Using GPAW 26.7.0 with RPBE, the volume per atom and minimum direct gap were calculated for 10 crystals of three elements. The table below shows what came out. It is good to know that volumes from RPBE tend to be slightly larger than measured values. As a result, the densities come out slightly too low.

```
crystal                volume per atom (Å³)  minimum direct gap (eV)
ZnCd2Te3 (I-4m2)                       35.1                      0.7
ZnCd2Se3 (I-4m2)                       28.6                      0.7
YTlS2 (R-3m)                           27.6                      2.7
NaSrP (P-62m)                          26.7                      1.2
AlInP2 (P3m1)                          24.0                      1.5
TiPtGe (half-Heusler)                  18.2                      1.7
InP2N3 (Cm)                            15.2                      0.7
SrHfO3 (R3m)                           14.7                      4.1
ScInN2 (R-3m)                          12.5                      2.3
GeSnO4 (Cmmm)                          11.4                      0.6
```

The crystal with the largest minimum direct gap is SrHfO3 (4.1 eV), and the one with the smallest minimum direct gap is GeSnO4 (0.6 eV). If we compare the minimum direct gap with the volume per atom, no clear pattern appears. Knowing one of them here does not tell us much about the other.